## Defect formation energy and outward shift of the neighbours of point defects in crystals that contain selenium

The table lists the defect formation energy and outward shift of the neighbours of 10 point defects in crystals that contain selenium, calculated with PET-OMat-S+D3(BJ) in UPET.

\begin{tabular}{lrrrr}
\hline
crystal & crystal structure & defect & defect formation energy (eV) & mean outward shift of neighbours (Å) \\
\hline
Al8Se5S3 & P3m1 & Al vacancy (site 3 of 8), cell of 47 atoms & 2.497 & -0.680 \\
CaSeO4 & I4\_1/a & Se vacancy, cell of 23 atoms & 6.165 & -0.361 \\
Sb6Te8Se & Cm & Te vacancy (site 5 of 8), cell of 29 atoms & 1.404 & -0.102 \\
Bi4Te3Se3 & R3m & Se-on-Bi antisite (site 1 of 4), cell of 30 atoms & 1.862 & -0.032 \\
HfSeS & P2\_1/m & Se-on-S antisite, cell of 24 atoms & 0.554 & 0.027 \\
Sn2Se3S & Pm & Sn-on-Se antisite (site 2 of 3), cell of 24 atoms & 0.912 & 0.040 \\
Ga4TeSe2S & P3m1 & Se-on-S antisite, cell of 32 atoms & 0.185 & 0.043 \\
Ga2SeS & P-6m2 & Se-on-S antisite, cell of 72 atoms & 0.292 & 0.044 \\
Bi3TeSe2 & P3m1 & Se-on-Bi antisite (site 6 of 6), cell of 36 atoms & 1.615 & 0.072 \\
GaInSe2 & P-6m2 & In-on-Ga antisite, cell of 32 atoms & 0.132 & 0.132 \\
\hline
\end{tabular}

The defect formation energy is highest for the Se vacancy in CaSeO4 and lowest for the In-on-Ga antisite in GaInSe2, at 6.165 eV and 0.132 eV. As a rule, the outward shift of the neighbours is smaller where the defect formation energy is higher. The Se-on-Bi antisite in Bi3TeSe2 and the Se-on-S antisite in HfSeS run against the tendency. The Se-on-Bi antisite in Bi3TeSe2 has the higher defect formation energy, 1.615 eV against 0.554 eV, yet the larger outward shift of the neighbours, 0.072 Å against 0.027 Å. The defects are neutral, and their energies refer to atoms exchanged with the pure elements.